# Project table of crystals of the Cu3Au type with lattice parameter a and density

For this entry we calculated the lattice parameter a and density of 11 crystals of the Cu3Au type, using PBEsol+D3(BJ) as implemented in VASP 6.6.1.

| crystal | a (Å) | density (g/cm³) |
|---|---|---|
| SrMg3 | 4.81 | 2.4 |
| ScAl3 | 4.02 | 3.2 |
| Ga3Se | 4.23 | 6.3 |
| ScGa3 | 3.98 | 6.7 |
| Sn3Se | 4.58 | 7.5 |
| Fe3Ge | 3.55 | 8.9 |
| CdCu3 | 3.70 | 9.9 |
| GaAg3 | 3.97 | 10.4 |
| BaPb3 | 4.94 | 10.5 |
| Hf3Au | 4.23 | 16.0 |
| YPt3 | 4.02 | 17.3 |

Of all the entries, BaPb3 has the largest lattice parameter a, at 4.94 Å, and Fe3Ge has the smallest, at 3.55 Å. Knowing the lattice parameter a of a crystal here does not tell you much about its density. Although ScAl3 and GaAg3 are close in lattice parameter a (4.02 Å and 3.97 Å), they are well apart in density (3.2 g/cm³ and 10.4 g/cm³).